# Crystals of space group P3m1: bulk modulus and elastic constant C13

Listed below are 15 crystals of space group P3m1 with their bulk modulus and elastic constant C13. These are calculated values, obtained with MACE-MPA-0 in MACE. The mean atomic mass in the table is not a result of the calculations. It follows directly from the formula. Calculations of this kind do not show whether all of these crystals can actually be made, and some of them exist only on paper.

| crystal | bulk modulus (GPa) | mean atomic mass (u) | C13 (GPa) |
|---|---|---|---|
| AlIn2Sb3 | 42.73 | 103.65 | 24.65 |
| Cd6TeSe3S2 | 40.40 | 91.92 | 27.58 |
| BeCd3Se2S2 | 54.43 | 71.04 | 37.10 |
| ZrNbSi | 100.03 | 70.74 | 91.64 |
| Ge7Sn2C3 | 54.64 | 65.16 | 43.37 |
| MnMoAsP | 158.58 | 64.20 | 129.26 |
| TaVMoC3 | 336.68 | 60.65 | 240.49 |
| CdZnS2 | 57.45 | 60.48 | 36.72 |
| HfV2CN2 | 265.75 | 53.40 | 191.12 |
| Mg4TeSe2S | 45.77 | 51.85 | 32.06 |
| Al2In4PN5 | 112.57 | 51.19 | 76.85 |
| ZrNbCrN3 | 256.61 | 46.36 | 193.58 |
| InBPN | 76.27 | 42.65 | 47.35 |
| AlInCO | 122.69 | 42.45 | 87.55 |
| Mg6TeS5 | 48.87 | 36.14 | 37.19 |

There is a general tendency for the elastic constant C13 to be higher where the bulk modulus is higher. An exception can be seen in CdZnS2, whose bulk modulus (57.45 GPa) is higher than that of Mg6TeS5 (48.87 GPa), while its elastic constant C13 (36.72 GPa) is lower than that of Mg6TeS5 (37.19 GPa). Taking separately the 4 crystals that contain carbon, I find a mean bulk modulus of 194.94 GPa, compared with 90.34 GPa for the other crystals.